## Table of band gap, effective electron mass, volume per atom and density for crystals that contain oxygen

For 7 crystals that contain oxygen, the band gap, effective electron mass, volume per atom and density were calculated with BLYP in SIESTA 5.4.2 and collected in the table below.

```
crystal    structure  band gap (eV)  electron mass (mₑ)  volume per atom (Å³)  density (g/cm³)
TaNbO5        Pmc2_1          2.502               0.754                 18.03            4.655
TiSiO4         F-43m          3.927               3.863                 21.46            1.805
ScGa2BiO6         R3          2.259               0.794                 12.55            6.474
Ca2ScNbO6     P4/mmm          1.272               0.428                 13.52            3.856
MgZnIn4O8      F-43m          1.249               0.182                 13.94            5.760
NaLaHf2O6      I-42m          3.657               1.742                 13.98            7.304
Ta2O5           Pbam          2.807               0.720                 18.00            5.824
```

Where the effective electron mass was larger, the band gap was mostly larger too. Not every pair followed it. ScGa2BiO6 had a larger effective electron mass than Ta2O5 (0.794 mₑ against 0.720 mₑ), but a band gap of 2.259 eV, which was smaller than the 2.807 eV of Ta2O5. The densities here were calculated with BLYP, which usually gives slightly larger volumes than measured and therefore slightly low densities.